# Table of mean nearest-neighbour distance and surface energy for films with (100) faces

We calculated the mean nearest-neighbour distance and surface energy of 16 films with (100) faces. The method was MACE-MPA-0, and the program was MACE. The results are in the table.

| crystal | crystal structure | film | mean nearest-neighbour distance (Å) | surface energy (J/m²) |
|---|---|---|---|---|
| TiVCo2Si2(100) | Pmn2_1 | 7.2 Å | 2.3381 | 2.65 |
| Mg4ZnO5(100) | C2/m | 17.2 Å | 2.0502 | 2.52 |
| ZrHf3N4(100) | Imm2 | 4.7 Å | 2.1175 | 2.21 |
| Rh5Ir(100) | C2/m | 19.9 Å | 2.7066 | 2.00 |
| VPt3(100) | I4/mmm | 3.8 Å | 2.5685 | 1.98 |
| Al2CoNi(100) | P2_1 | 9.2 Å | 2.3991 | 1.92 |
| Hf6CN5(100) | C2/m | 6.8 Å | 2.2288 | 1.31 |
| HfTiGa2As2(100) | C2 | 6.7 Å | 2.6877 | 1.07 |
| CaMnSi(100) | P4/nmm | 5.8 Å | 2.5674 | 1.05 |
| La2CdRh2(100) | P4/mbm | 11.4 Å | 2.7815 | 0.88 |
| NbReGe4(100) | C2/m | 16.5 Å | 2.6850 | 0.86 |
| ZrSnTe(100) | P4/nmm | 8.2 Å | 2.9368 | 0.75 |
| CaPd2As2(100) | I4/mmm | 8.6 Å | 2.6161 | 0.72 |
| Mg2ZnO3(100) | C2/m | 12.8 Å | 2.1259 | 0.68 |
| AlGa4As5(100) | Imm2 | 4.0 Å | 2.4387 | 0.55 |
| Zn3SO2(100) | Imm2 | 7.0 Å | 1.9893 | 0.52 |

Surface energy and mean nearest-neighbour distance showed no clear relation in this table. TiVCo2Si2(100) had the highest surface energy in the table, 2.65 J/m². Zn3SO2(100) had the lowest, 0.52 J/m².